**Shear modulus and Debye temperature of crystals of space group R3**

The values below are calculated, not measured. They give the shear modulus and Debye temperature of 15 crystals of space group R3, from PBEsol runs in the unnamed code.

```
crystal     shear modulus (GPa)  elastic Debye temperature (K)
Co4SiGe3                   95.6                          488.4
Lu2MgHfO6                  73.0                          415.5
MgCdGeSnO6                 87.2                          551.0
HfZn2SnO6                  44.0                          358.6
Ga7As6P                    44.6                          345.0
GdGa3O6                    68.1                          466.8
MgZn3Cd2O6                 30.4                          328.7
YSc2InO6                   68.5                          522.5
Sc2AlGaO6                  94.7                          696.9
HfTiZn2O6                  77.6                          503.9
Fe8Si7Ge                  143.5                          682.8
Mg2HfTiO6                  81.5                          567.2
MgHfAl2O6                 102.5                          640.0
Lu2AlGaO6                  80.8                          471.9
Al3Co4Si                   95.4                          575.1
```

The shear modulus and the Debye temperature tend to rise together. A higher shear modulus usually comes with a higher Debye temperature. Among the departures from this tendency is Co4SiGe3. Its shear modulus of 95.6 GPa exceeds the 81.5 GPa of Mg2HfTiO6, whereas its Debye temperature (488.4 K) is lower than the 567.2 K found for Mg2HfTiO6. The mean shear modulus is 111.5 GPa for the 3 crystals that contain silicon, and 71.1 GPa for the rest. These calculations do not show whether all of these crystals can be made. Some of them exist only on paper.